## Densities of states near the Fermi level computed for crystals of three elements

We used GPAW 26.7.0 with rSCAN to calculate the densities of states near the Fermi level of 7 crystals of three elements, and the table summarizes what came out. All structures were relaxed with rev-vdW-DF2 before these calculations. The column of mean atomic masses is derived from the formulas, not from the calculations.

| crystal | structure | DOS within 0.2 eV of the Fermi level (states/eV per atom) | mean atomic mass (u) |
|---|---|---|---|
| SiSeI2 | C2/m | 0.41 | 90.21 |
| MoSnTe4 | P2/m | 0.60 | 120.84 |
| CdSiSe2 | P-6m2 | 0.22 | 74.61 |
| ReSnTe4 | P-6m2 | 0.65 | 135.89 |
| WSbS3 | P3m1 | 0.45 | 80.36 |
| Si4GeC3 | P3m1 | 0.19 | 27.63 |
| PdPtSe4 | P2/m | 0.32 | 102.90 |

On the whole, crystals with a higher mean atomic mass also tend to have a higher density of states near the Fermi level, although the trend is not without exceptions. PdPtSe4 and WSbS3 go against this tendency: with a mean atomic mass of 102.90 u, PdPtSe4 exceeds WSbS3 (80.36 u) in this respect, yet its density of states near the Fermi level, 0.32 states/eV per atom, is lower than that of WSbS3, 0.45 states/eV per atom. Across the table, the density of states near the Fermi level ranges from 0.19 states/eV per atom for Si4GeC3 to 0.65 states/eV per atom for ReSnTe4. The mean density of states near the Fermi level is 0.27 states/eV per atom among the 3 crystals that contain silicon and 0.51 states/eV per atom among those that do not.